Minimum direct gap and effective electron mass of crystals of three elements

The table lists 7 crystals of three elements. For each one it gives the minimum direct gap and effective electron mass. All values were calculated with SCAN in VASP. We did not relax the structures with the same method. The relaxation was done before, with PBE.

| crystal | minimum direct gap (eV) | electron mass (mₑ) |
|---|---|---|
| YSc2N3 (P-3m1) | 1.142 | 0.226 |
| Cu2GeO2 (C2/c) | 1.685 | 0.526 |
| ZrHfS4 (Pc) | 1.343 | 0.666 |
| ZrHfO4 (P-4m2) | 4.848 | 0.910 |
| ZrHf3O8 (Pmm2) | 4.990 | 1.038 |
| Ti3N2O3 (Cmc2_1) | 2.154 | 1.472 |
| La3AlO6 (R-3) | 4.387 | 1.701 |

Of all crystals in the table, La3AlO6 has the largest effective electron mass (1.701 mₑ). YSc2N3 has the smallest effective electron mass (0.226 mₑ). Compare the effective electron mass and minimum direct gap columns. Mostly, where the effective electron mass is larger, the minimum direct gap is larger too. The trend is not strict. For Ti3N2O3 the effective electron mass is 1.472 mₑ, for ZrHfO4 it is 0.910 mₑ. So Ti3N2O3 has the larger effective electron mass. But the minimum direct gap of Ti3N2O3 (2.154 eV) is smaller than that of ZrHfO4 (4.848 eV). There is a further exception. La3AlO6 has a larger effective electron mass than ZrHf3O8, 1.701 mₑ against 1.038 mₑ. Its minimum direct gap, however, is smaller. The values are 4.387 eV for La3AlO6 and 4.990 eV for ZrHf3O8.